### Table of formation energy, density of states near the Fermi level and volume per atom for crystals of space group R3m

The following table holds calculated values. It gives the formation energy, density of states near the Fermi level and volume per atom for 10 crystals of space group R3m. The calculations used PBE in the unnamed plane-wave code. The mean atomic mass is fixed by the composition. It was not calculated.

| crystal | formation energy (eV/atom) | mean atomic mass (u) | DOS within 0.2 eV of the Fermi level (states/eV per atom) | volume per atom (Å³) |
|---|---|---|---|---|
| ZrTi2Ta2Si5 | -0.3402 | 68.93 | 0.57 | 17.34 |
| Ti4CrFe2Co | -0.3133 | 51.76 | 0.63 | 13.12 |
| Ti2Ta2NbSi5 | -0.2494 | 69.10 | 0.58 | 16.84 |
| HfNb2VC4 | -0.6419 | 57.91 | 0.42 | 11.01 |
| Si4Ge2SnC3 | 0.4112 | 41.23 | 0.13 | 15.73 |
| CdRuAsP | 0.0635 | 79.84 | 0.71 | 21.99 |
| MnGaInO4 | -1.5748 | 43.35 | 0.10 | 12.51 |
| AlInCuO4 | -1.6776 | 38.48 | 0.40 | 11.51 |
| Si3Ge3Sn2C2 | 0.4127 | 56.36 | 0.13 | 19.61 |
| HfNbCN | -1.1068 | 74.35 | 0.34 | 11.61 |

Among these crystals, the volume per atom is largest for CdRuAsP (21.99 Å³). It is smallest for HfNb2VC4 (11.01 Å³). Where the volume per atom is larger, the formation energy is usually higher too. Compare ZrTi2Ta2Si5 with Si4Ge2SnC3. The volume per atom is larger for ZrTi2Ta2Si5 (17.34 Å³ against 15.73 Å³). The formation energy is lower for ZrTi2Ta2Si5 (-0.3402 eV/atom against 0.4112 eV/atom). This runs against the tendency. The tendency also fails for MnGaInO4 and HfNb2VC4. Here MnGaInO4 has a larger volume per atom (12.51 Å³ versus 11.01 Å³). Its formation energy, however, is lower (-1.5748 eV/atom versus -0.6419 eV/atom). Consider the 4 crystals that contain silicon. Their volume per atom has a mean of 17.38 Å³. The other crystals have a mean volume per atom of 13.62 Å³.

Calculations of this kind do not show whether these crystals can be made. Some of them exist only on paper.